### Computed densities of states near the Fermi level for crystals that contain niobium

The densities of states near the Fermi level in this table rest on calculations with optB88-vdW in CP2K 2026.2 and cover 10 crystals that contain niobium. Before these calculations, a relaxation with PBE fixed the crystal structures. The calculations do not produce the mean atomic mass. The formula alone determines it.

```
crystal   structure  mean atomic mass (u)  DOS within 0.2 eV of the Fermi level (states/eV per atom)
TaNbAl6        C2/m                 54.47                                                      0.137
TaNbAsP        Imm2                 94.94                                                      0.148
Hf2NbN3       P-3m1                 81.98                                                      0.338
Ta2NbSi6       C222                 69.26                                                      0.343
NbAlN        P4/nmm                 44.63                                                      0.381
TaNb2VC4        R3m                 58.22                                                      0.405
Nb3CN2         Immm                 53.12                                                      0.432
Ti3NbN4      I4/mmm                 36.57                                                      0.454
TiNbO4         Cmmm                 34.13                                                      0.608
NbPS           Immm                 51.98                                                      0.621
```

No crystal here exceeds NbPS in density of states near the Fermi level (0.621 states/eV per atom), and none falls below TaNbAl6 (0.137 states/eV per atom). As a rule, the density of states near the Fermi level is lower where the mean atomic mass is higher, with some exceptions. Against the trend, the density of states near the Fermi level of Hf2NbN3 is higher than that of TaNbAl6, 0.338 states/eV per atom against 0.137 states/eV per atom, although its mean atomic mass is higher, 81.98 u against 54.47 u. The tendency fails for Nb3CN2 and NbAlN too. Here Nb3CN2 has the higher mean atomic mass, 53.12 u against 44.63 u, but its density of states near the Fermi level (0.432 states/eV per atom) is higher than that of NbAlN (0.381 states/eV per atom). The 4 crystals that contain tantalum have a mean density of states near the Fermi level of 0.258 states/eV per atom, the others a mean of 0.472 states/eV per atom.